## Table of band gaps for crystals that contain carbon

Below are 17 crystals that contain carbon with their band gaps. The values come from calculations with HSE06@PBE, run in GPAW. The structures come from an earlier relaxation with PBEsol. The mean atomic mass comes from the formula, not from the calculations.

```
crystal    structure  band gap (eV)  mean atomic mass (u)
CO2         P4_12_12            9.1                 14.67
CO2           P3_221            8.6                 14.67
CaMgC2O6         R-3            7.3                 18.44
MgCO3           R-3c            7.2                 16.86
Li2MgC2O6        R-3            6.6                 14.38
Na2CO3          C2/m            5.9                 17.66
Si2CN4          Aea2            5.7                 17.74
NaCSN           Pbcm            5.4                 20.27
BaCSNCl       P2_1/m            5.2                 46.17
Si3CO8          C2/m            5.1                 18.69
SrSe2C2N2       C2/c            4.3                 42.51
SiGeSnCO8       Imm2            3.9                 29.95
NaLuC4            Cm            3.4                 41.00
Ge2SnC3           Cc            2.2                 50.00
Ge2SnC3         Imm2            2.1                 50.00
Ga2CS            R3m            1.7                 45.88
Si7C           I-42m            1.0                 26.08
```

The band gap ranges from 1.0 eV for Si7C to 9.1 eV for CO2 (P4_12_12). Crystals with a larger band gap mostly have a lower mean atomic mass. BaCSNCl is an exception. Its band gap is larger than that of Si7C (5.2 eV against 1.0 eV). But its mean atomic mass is higher: 46.17 u against 26.08 u. The band gap of BaCSNCl is 5.2 eV, that of Si3CO8 is 5.1 eV. These are almost equal. The mean atomic mass, however, is 46.17 u for BaCSNCl and 18.69 u for Si3CO8.

Whether all of these crystals can be made is not settled by these calculations. Some are only on paper.